Consider the 11 point defects in crystals that contain titanium in the table below, whose outward shift of the neighbours, defect formation energy and maximum shift of a host atom have been obtained from PET-MAD-S 1.6 calculations run in UPET.

| crystal | crystal structure | defect | mean outward shift of neighbours (Å) | defect formation energy (eV) | max. shift of a host atom (Å) |
|---|---|---|---|---|---|
| TiMoC | P3m1 | Ti-on-Mo antisite, cell of 27 atoms | 0.0 | −0.88 | 0.03 |
| ZrHfTi2W8 | P3m1 | Ti vacancy (next to 3 Ti, 12 W and 1 Zr), cell of 35 atoms | 0.0 | 5.79 | 0.03 |
| TiWN2 | Cm | W-on-Ti antisite (site 2 of 2), cell of 24 atoms | 0.0 | 3.10 | 0.03 |
| Ti3NbSi4 | Pmmm | Ti-on-Nb antisite, +1% biaxial strain in the (001) plane, cell of 32 atoms | 0.0 | −0.45 | 0.05 |
| Hf2TiN3 | C2/m | Hf-on-Ti antisite, cell of 36 atoms | 0.0 | 0.14 | 0.05 |
| Ti2AlCu | Pmmm | Cu vacancy, cell of 31 atoms | 0.0 | 2.07 | 0.09 |
| HfTiN2 | P4/mmm | Ti vacancy, cell of 31 atoms | 0.1 | 2.21 | 0.09 |
| Ti2NbN3 | Immm | Nb vacancy, cell of 29 atoms | 0.0 | 1.15 | 0.12 |
| Ti3CN2 | I4/mmm | C vacancy, cell of 29 atoms | 0.1 | 1.07 | 0.12 |
| Ti6GaPb | P-6m2 | Ga-on-Ti antisite (site 1 of 2), cell of 24 atoms | 0.0 | −0.04 | 0.15 |
| Ba3TiTa2O9 | P-3m1 | Ta vacancy, cell of 44 atoms | 0.2 | 0.14 | 0.28 |

Sorting the crystals by maximum shift of a host atom leaves the defect formation energy scattered, so within this table the two are not clearly related. All defects considered here are neutral, and their energies are given for atoms exchanged with the pure elements.